Below are densities of states near the Fermi level for 13 crystals that contain tellurium, as obtained from calculations with LDA in PySCF 2.15.1. Prior to these calculations, all structures had been relaxed with rev-vdW-DF2. The mean atomic mass follows directly from the composition and is not a calculation result.

\begin{tabular}{lrrr}
\hline
crystal & structure & mean atomic mass (u) & DOS within 0.2 eV of the Fermi level (states/eV per atom) \\
\hline
Ta2Te & P4/nmm & 163 & 0.64 \\
MoSnTe4 & P2/m & 121 & 0.65 \\
CoTe2 & P6\_3/mmc & 105 & 0.79 \\
TaMoTe2S2 & P-6m2 & 99 & 0.68 \\
ZrGe2PbTe5 & P3m1 & 120 & 0.23 \\
ReMoTe2S2 & P-6m2 & 100 & 0.34 \\
HfWTe4 & P-6m2 & 145 & 0.28 \\
CoTe2 & CdI2 type & 105 & 0.56 \\
TiMoTe2S2 & P-6m2 & 77 & 0.73 \\
Hf2TeSe2S & P3m1 & 112 & 0.37 \\
CoTe2 & Pnnm & 105 & 0.89 \\
MoSn2Te6 & C2/m & 122 & 0.61 \\
ReTe2 & P6\_3/mmc & 147 & 0.90 \\
\hline
\end{tabular}

Of all entries, ReTe2 shows the highest density of states near the Fermi level (0.90 states/eV per atom) and ZrGe2PbTe5 the lowest (0.23 states/eV per atom). In this table, mean atomic mass and density of states near the Fermi level appear unrelated.